In this example we computed the work function and mean nearest-neighbour distance of 15 films with (100) faces that contain silicon. Every calculation used PBEsol and was run in the unnamed plane-wave code.

```
crystal         crystal structure                     film  work function (eV)  mean nearest-neighbour distance (Å)
TiSiGe(100)                  Fdd2                    6.1 Å               4.069                               2.5082
Zr2Hf4Si3(100)                  –  10 Å, Zr at the surface               2.892                               2.6764
HfNiSi2(100)               Pmn2_1                    3.8 Å               4.475                               2.3855
BaPdSiGe2(100)               I4mm                    4.5 Å               3.633                               2.6333
Ru2SiGe(100)                 P2_1                    9.5 Å               4.671                               2.4304
NiRuSi2(100)               Pmn2_1                    4.5 Å               4.779                               2.3068
Cu2SiTe3(100)                Imm2                    6.3 Å               5.070                               2.4869
LaRhSi3(100)                 I4mm                   10.6 Å               3.927                               2.5004
Pt2SiGe(100)               Pmn2_1                    3.6 Å               4.870                               2.4379
ThCo2Si2(100)              I4/mmm                    6.0 Å               4.164                               2.3672
Ru2Si(100)                   Pnma                    7.9 Å               4.545                               2.4340
Ni2SiGe(100)                    –   9 Å, Ge at the surface               4.678                               2.3287
CoNi2Si6(100)                Immm                    3.8 Å               4.706                               2.2836
HfTi2Si3(100)                   –  11 Å, Hf at the surface               3.611                               2.6532
Si5Ge4C(100)                 Imm2                    5.6 Å               4.713                               2.1834
```

As a rule, a larger mean nearest-neighbour distance went along with a smaller work function in this table. The rule was a tendency, and it had exceptions. The trend did not hold for every pair. Cu2SiTe3(100) had the larger mean nearest-neighbour distance (2.4869 Å against 2.3672 Å), yet its work function (5.070 eV) was larger than that of ThCo2Si2(100) (4.164 eV). Looking down the mean nearest-neighbour distance column, we found the largest value for Zr2Hf4Si3(100) (2.6764 Å) and the smallest for Si5Ge4C(100) (2.1834 Å). The mean nearest-neighbour distance alone did not fix the work function. For example, Cu2SiTe3(100) (2.4869 Å) and LaRhSi3(100) (2.5004 Å) were very close in mean nearest-neighbour distance, but their work function values, 5.070 eV and 3.927 eV, were clearly apart.